Calculated minimum direct gap, minimum optical phonon frequency, birefringence and electronic permittivity of crystals that contain aluminium

The minimum direct gap, minimum optical phonon frequency, birefringence and electronic permittivity of 9 crystals that contain aluminium are shown below. They were computed with VASP 6.6.1 at the PBEsol level.

```
crystal      structure  minimum direct gap (eV)  min. optical phonon at Γ (cm⁻¹)  birefringence, extraordinary less ordinary index  electronic relative permittivity
LiAl3As2Se2      P-4m2                      1.8                               60                                           -0.1822                             6.993
AlInO3            R-3c                      2.1                             -139                                           -0.0306                             4.537
Ca2TaAlO6       P4/mmm                      2.3                              -95                                           -0.0257                             4.584
Al3BN4           P-43m                      3.2                              332                                            0.0000                             4.887
Sr2AlSbO6        Fm-3m                      2.2                              -94                                            0.0000                             3.982
Cs2NaAlCl6       Fm-3m                      4.1                               52                                            0.0000                             2.944
LiAlO2        I4_1/amd                      6.3                              187                                            0.0114                             3.213
Al5GaN6             R3                      3.7                              199                                            0.0487                             4.744
AlAgO2            P3m1                      1.9                              -47                                            0.1188                             5.642
```

The table shows a tendency. The higher the electronic permittivity, the smaller the minimum direct gap, in most cases. Al3BN4 and AlInO3 are an exception. Al3BN4 has the higher electronic permittivity (4.887 against 4.537). Yet its minimum direct gap is larger, at 3.2 eV against 2.1 eV.

An additional exception involves Al5GaN6 and Sr2AlSbO6. Al5GaN6 has a higher electronic permittivity, with 4.744 against 3.982 for Sr2AlSbO6. Its minimum direct gap of 3.7 eV is nevertheless larger than the 2.2 eV of Sr2AlSbO6. The smallest minimum direct gap is found for LiAl3As2Se2, with 1.8 eV. The largest is found for LiAlO2, with 6.3 eV.

An imaginary phonon frequency appears in the table as a negative value. Where one occurs, the structure is not stable in its present form.